Below are 6 films that contain germanium with their work function and density of states near the Fermi level. I computed every value in the unnamed code at the r2SCAN+SOC level. The geometries were relaxed with PBE in a separate step before I ran these calculations.

```
crystal,crystal structure,film,work function (eV),DOS within 0.2 eV of the Fermi level (states/eV per atom)
HfTiSi2Ge2(110),F222,4.4 Å,4.46,0.50
Ni2Pt2SiGe3(010),–,"11 Å, Si at the surface",4.95,0.36
Si6Ge2SnC3(010),Cm,16.2 Å,4.88,0.17
TaWSi2Ge2(100),–,"8 Å, Ge at the surface",4.43,0.60
CoNiSi3Ge(11-20),R3m,3.9 Å,4.68,0.46
Ta2NbGe6(001),C222,13.6 Å,4.46,0.56
```

I find the largest work function for Ni2Pt2SiGe3(010) (4.95 eV) and the smallest work function for TaWSi2Ge2(100) (4.43 eV). On the whole, a larger work function goes with a lower density of states near the Fermi level in this table. Against this tendency, the density of states near the Fermi level of Ni2Pt2SiGe3(010) (0.36 states/eV per atom) is higher than that of Si6Ge2SnC3(010) (0.17 states/eV per atom), although Ni2Pt2SiGe3(010) has a larger work function (4.95 eV against 4.88 eV).